For 10 point defects in crystals that contain nitrogen, change in volume per atom and maximum gap near the Fermi level were calculated with r2SCAN in VASP 6.6.1 and are tabulated below.

| crystal | crystal structure | defect | change in volume (%) | max. gap near the Fermi level (eV) |
|---|---|---|---|---|
| Mg2SiGeN4 | Pc | 6.25% S | 5.8 | 3.646 |
| KCSN | Pbcm | 25% Ca | −7.5 | 3.554 |
| GaAlN2 | P3m1 | Si-doped, cell of 36 atoms | 0.0 | 3.398 |
| Ge2SiN4 | I-42d | B-doped, cell of 28 atoms | −2.4 | 2.874 |
| Al5GaN6 | Cm | 16.7% O | 2.7 | 2.865 |
| ScGa5N6 | R3 | O-doped, cell of 24 atoms | 1.8 | 2.163 |
| AlBN2 | Pm | S-doped, cell of 32 atoms | 5.8 | 1.859 |
| YScInN3 | C2/m | 25% Ge | −0.6 | 1.324 |
| InAlN2 | P3m1 | 6.25% S | 3.7 | 0.858 |
| In6AsN5 | R3 | 8.33% Ti | −1.3 | 0.253 |

The maximum gap near the Fermi level appears unrelated to the change in volume per atom within this set.